Crystals that contain antimony, calculated density and volume per atom

The table below gives the density and volume per atom of 11 crystals that contain antimony, which I calculated with r2SCAN in VASP. The mean atomic mass is not a calculated result but follows directly from the formula.

| crystal | structure | density (g/cm³) | mean atomic mass (u) | volume per atom (Å³) |
|---|---|---|---|---|
| Ta5NbSb2 | P-4m2 | 14.0 | 155.15 | 18.35 |
| Ce2GaSb4As | I4mm | 7.7 | 113.99 | 24.74 |
| Cu3SbS4 | I-42m | 4.7 | 55.08 | 19.36 |
| AlGa2InSb3P | Pm | 5.0 | 84.69 | 28.21 |
| K3Sb | Fm-3m | 2.6 | 59.76 | 37.83 |
| Ga5Sb4As | Cm | 5.5 | 91.06 | 27.55 |
| GeSnSb2TeSe4 | Cm | 5.6 | 97.59 | 29.03 |
| Cs2LiSbI6 | Fm-3m | 4.4 | 115.59 | 43.16 |
| SrHfSb2 | R-3m | 7.0 | 127.41 | 30.08 |
| RbSb2 | C2/m | 4.4 | 109.66 | 41.50 |
| Rh3Sb | Cu3Au type | 11.8 | 107.62 | 15.16 |

Ta5NbSb2 has the highest density in the table, at 14.0 g/cm³, and K3Sb the lowest, at 2.6 g/cm³. Crystals with a higher density mostly have a smaller volume per atom.

SrHfSb2 and Cu3SbS4 go against this: SrHfSb2 has the higher density of the two (7.0 g/cm³ against 4.7 g/cm³), yet its volume per atom is larger (30.08 Å³ against 19.36 Å³). Density depends only on the mean atomic mass and the volume per atom. SrHfSb2 has the larger volume per atom, but its atoms average 127.41 u against 55.08 u for Cu3SbS4, and that is enough to make SrHfSb2 the denser crystal.